Crystals that contain strontium: calculated net spin moment per atom, degree of spin polarisation near the Fermi level and density of states near the Fermi level

For this part of the work we calculated the net spin moment per atom, degree of spin polarisation near the Fermi level and density of states near the Fermi level of 8 crystals that contain strontium, using r2SCAN as implemented in VASP 6.6.1, and the results are collected in the table below. Before these calculations, the crystal structures had been relaxed with PBEsol. The mean atomic mass in the table is not a result of the calculations but follows directly from the formula.

| crystal | structure | mean atomic mass (u) | net moment per atom (μB) | degree of spin polarisation (%) | DOS within 0.2 eV of the Fermi level (states/eV per atom) |
|---|---|---|---|---|---|
| SrCo2As2 | I4/mmm | 71.07 | 0.24 | 21.5 | 0.6 |
| SrFeSiO2 | P4/mmm | 40.71 | 0.51 | 9.0 | 0.4 |
| Sr2MgOsO6 | Fm-3m | 48.58 | 0.20 | 100.0 | 0.3 |
| SrVO3 | cubic perovskite | 37.31 | 0.20 | 87.5 | 0.3 |
| Sr2TiReO6 | Fm-3m | 50.53 | 0.21 | 33.4 | 0.3 |
| BaSrRu2O6 | Fm-3m | 52.31 | 0.41 | 57.6 | 0.3 |
| Sr2HfRuO6 | C2/m | 55.08 | 0.20 | 100.0 | 0.3 |
| SrRuO3 | Imma | 47.34 | 0.40 | 98.8 | 0.2 |

There is a general tendency for the degree of spin polarisation near the Fermi level to be lower where the net spin moment per atom is larger, even if not every crystal follows it. The comparison between BaSrRu2O6 and SrCo2As2 runs the other way. Although the net spin moment per atom of BaSrRu2O6 is larger, at 0.41 μB against 0.24 μB, its degree of spin polarisation near the Fermi level is higher, at 57.6 % against 21.5 %.